### Point defects in crystals that contain oxygen: maximum gap near the Fermi level and maximum atomic spin moment

Calculations with r2SCAN in the unnamed code gave the maximum gap near the Fermi level and maximum atomic spin moment of 11 point defects in crystals that contain oxygen, which are collected in the table.

| crystal | crystal structure | defect | max. gap near the Fermi level (eV) | max. spin moment of an atom (μB) |
|---|---|---|---|---|
| La3FeO6 | R3 | 16.7% N | 1.52 | 3.0 |
| GeO2 | P4_12_12 | Co-doped, cell of 24 atoms | 1.52 | 3.1 |
| SrTiO3 | I4/mcm | Mo-doped, cell of 40 atoms | 1.68 | 0.9 |
| TiNiO3 | R-3 | Nb-doped, cell of 40 atoms | 2.03 | 1.6 |
| MgZnSn2O6 | R3 | Bi-doped, cell of 40 atoms | 2.16 | 0.2 |
| MgZnO2 | Cmmm | Mg vacancy, cell of 31 atoms | 2.34 | 0.4 |
| Y2O3 | P-3m1 | 11.1% As | 2.39 | 0.4 |
| ZrO2 | Pca2_1 | 25% Ca | 3.24 | 0.6 |
| Ca2SnO4 | Pbam | Ga-doped, cell of 56 atoms | 3.48 | 0.1 |
| YAlO3 | Pnma | Ge-doped, cell of 40 atoms | 3.99 | 0.3 |
| LaNbO4 | I4_1/a | 12.5% Hf | 4.49 | 0.1 |

In general, the maximum atomic spin moment is smaller where the maximum gap near the Fermi level is larger. One departure from this concerns ZrO2 with 25% Ca and Bi-doped MgZnSn2O6. Although the maximum gap near the Fermi level of ZrO2 with 25% Ca is larger, at 3.24 eV against 2.16 eV, its maximum atomic spin moment is larger, at 0.6 μB against 0.2 μB.